**Computed transverse speed of sound and elastic constant C11 for crystals that contain tellurium**

For 12 crystals that contain tellurium, we calculated the transverse speed of sound and elastic constant C11 with PBE+D3(BJ), using VASP 6.6.1. The results are collected in the table below. The mean atomic mass is not produced by the calculations but is fixed by the formula.

| crystal | structure | transverse speed of sound (km/s) | mean atomic mass (u) | C11 (GPa) |
|---|---|---|---|---|
| HgPb2TeS2 | P3m1 | 1.0 | 134.5 | 63.64 |
| PtTeSe | P3m1 | 2.0 | 133.9 | 176.73 |
| Sb2Te3 | R-3m | 2.0 | 125.3 | 81.43 |
| PdTe2 | CdI2 type | 1.9 | 120.5 | 127.15 |
| CdTe | zinc blende | 1.5 | 120.0 | 49.96 |
| ZrTe2 | CdI2 type | 1.9 | 115.5 | 74.75 |
| BiPTe2S | R3m | 1.9 | 105.4 | 89.44 |
| NiTe2 | Pa-3 | 2.1 | 104.6 | 144.16 |
| TiTe2 | CdI2 type | 2.0 | 101.0 | 89.27 |
| Y2Te2S | R-3m | 2.0 | 93.0 | 75.45 |
| AsPTe2Se | R3m | 2.3 | 88.0 | 116.17 |
| MgTe | zinc blende | 1.7 | 76.0 | 46.76 |

Of all the entries, PtTeSe reaches the highest elastic constant C11 (176.73 GPa), while MgTe has the lowest elastic constant C11 (46.76 GPa). On the whole, the transverse speed of sound rises with the elastic constant C11. The trend does not hold for PdTe2 and Sb2Te3. Although the elastic constant C11 of PdTe2 is higher (127.15 GPa versus 81.43 GPa), its transverse speed of sound (1.9 km/s) is lower than that of Sb2Te3 (2.0 km/s).